We calculated the energy above the bulk, mean nearest-neighbour distance and density of states near the Fermi level of 11 sheets that contain tellurium with PBE+D3(BJ), using VASP 6.6.1, and the results are collected in the table.

| crystal | form | energy above the bulk (J/m²) | mean nearest-neighbour distance (Å) | DOS within 0.2 eV of the Fermi level (states/eV per atom) |
|---|---|---|---|---|
| Sn3TeSe3S2 | single layer | 0.3 | 2.676 | 0.2 |
| Hf2TeSe2S | single layer | 0.4 | 2.635 | 0.2 |
| Mn4TeSe3 | single layer | 0.5 | 2.392 | 0.5 |
| Fe2TeSe | 2 layers | 0.6 | 2.434 | 0.7 |
| Mo3SnTe8 | 2 layers | 0.6 | 2.776 | 0.5 |
| ZrTiTe2N | single layer | 0.6 | 2.478 | 0.4 |
| WTe2 | 3 layers | 0.6 | 2.747 | 0.2 |
| VTe2 | 3 layers | 0.7 | 2.676 | 0.7 |
| BeSiTeC | 4 layers | 0.7 | 2.019 | 0.2 |
| TiWMo2Te8 | single layer | 0.7 | 2.735 | 0.4 |
| Ni2TeS | single layer | 0.8 | 2.314 | 0.6 |

In this set, the mean nearest-neighbour distance does not follow the energy above the bulk in any recognisable way.